Calculated electron affinity, band gap and ionisation energy of films that contain aluminium

For this part of the work we calculated the electron affinity, band gap and ionisation energy of 16 films that contain aluminium, using HSE06@PBE as implemented in GPAW 26.7.0, and the results are collected in the table below. Before these calculations, the crystal structures had been relaxed with PBE.

| crystal | crystal structure | film | electron affinity (eV) | band gap (eV) | ionisation energy (eV) |
|---|---|---|---|---|---|
| Y2Al2SO5(11-20) | – | 11 Å, S at the surface | 3.66 | 4.6 | 8.227 |
| GaAlP2(010) | Pmc2_1 | 6.7 Å | 3.69 | 2.4 | 6.051 |
| InAlN2(11-20) | R3m | 5.0 Å | 4.32 | 1.4 | 5.753 |
| AlGa5As6(010) | Cm | 12.2 Å | 3.77 | 1.6 | 5.346 |
| Al4As3F3(010) | Cm | 5.9 Å | 4.12 | 1.9 | 6.032 |
| Ga3AlAs4(010) | Cm | 8.2 Å | 3.73 | 1.7 | 5.438 |
| YAlO3(11-20) | R-3c | 5.3 Å | 1.99 | 5.5 | 7.519 |
| Al2GaAs2P(010) | Cm | 10.0 Å | 4.16 | 1.6 | 5.738 |
| Al2O3(0001) | R-3c | 17.5 Å | 1.40 | 6.5 | 7.872 |
| AlIn3P4(010) | Cm | 10.3 Å | 3.94 | 1.8 | 5.739 |
| AlInP2(11-20) | R3m | 6.1 Å | 4.58 | 1.3 | 5.880 |
| Al3Sb2As(11-20) | P3m1 | 4.3 Å | 3.41 | 2.2 | 5.646 |
| AlGaInP3(010) | Cm | 6.0 Å | 4.57 | 1.4 | 5.923 |
| AlGa2SbP2(100) | I-4m2 | 8.1 Å | 3.80 | 1.3 | 5.096 |
| AlGa2As3(11-20) | P3m1 | 6.1 Å | 4.58 | 0.9 | 5.528 |
| AlSb(110) | zinc blende | 19.8 Å | 3.87 | 1.3 | 5.131 |

Of all the entries, Al2O3(0001) shows the largest band gap, namely 6.5 eV, and AlGa2As3(11-20) the smallest, namely 0.9 eV. Looking across the table, the band gap and the electron affinity mostly move in opposite directions, so that a larger band gap usually comes with a smaller electron affinity. This tendency does not hold everywhere. Al2GaAs2P(010) has a larger band gap than AlGa2SbP2(100) (1.6 eV against 1.3 eV), yet its electron affinity of 4.16 eV is larger than the 3.80 eV of AlGa2SbP2(100). For the rest of the table the mean band gap is 1.6 eV, whereas for the 3 crystals that contain oxygen it is 5.5 eV.